## Crystals that contain phosphorus: mean nearest-neighbour distance and minimum direct gap

Calculated values of mean nearest-neighbour distance and minimum direct gap are given below for 8 crystals that contain phosphorus. All calculations used HISS and were run in the unnamed plane-wave code.

<table>
<tr><th>crystal</th><th>structure</th><th>mean nearest-neighbour distance (Å)</th><th>minimum direct gap (eV)</th></tr>
<tr><td>Al2Ga4As3P3</td><td>P3m1</td><td>2.384</td><td>2.23</td></tr>
<tr><td>Na3P</td><td>ReO3 type</td><td>2.740</td><td>1.27</td></tr>
<tr><td>GePbP2</td><td>I-42d</td><td>2.466</td><td>0.60</td></tr>
<tr><td>Ag3P</td><td>ReO3 type</td><td>2.403</td><td>2.10</td></tr>
<tr><td>In6SbAs4P</td><td>P3m1</td><td>2.622</td><td>0.36</td></tr>
<tr><td>Cu3P</td><td>ReO3 type</td><td>2.198</td><td>1.60</td></tr>
<tr><td>Al6SbAs4P</td><td>P3m1</td><td>2.451</td><td>1.66</td></tr>
<tr><td>CdSiP2</td><td>I-42d</td><td>2.323</td><td>2.27</td></tr>
</table>

The minimum direct gap ranges from 0.36 eV for In6SbAs4P to 2.27 eV for CdSiP2. Broadly, mean nearest-neighbour distance and minimum direct gap move in opposite directions: where the mean nearest-neighbour distance is larger, the minimum direct gap is usually smaller. This does not hold for every pair. Al2Ga4As3P3 has the larger mean nearest-neighbour distance (2.384 Å against 2.198 Å for Cu3P), yet its minimum direct gap is larger: 2.23 eV against 1.60 eV. These results say nothing about whether every crystal listed can be synthesised. Some are known only from calculation.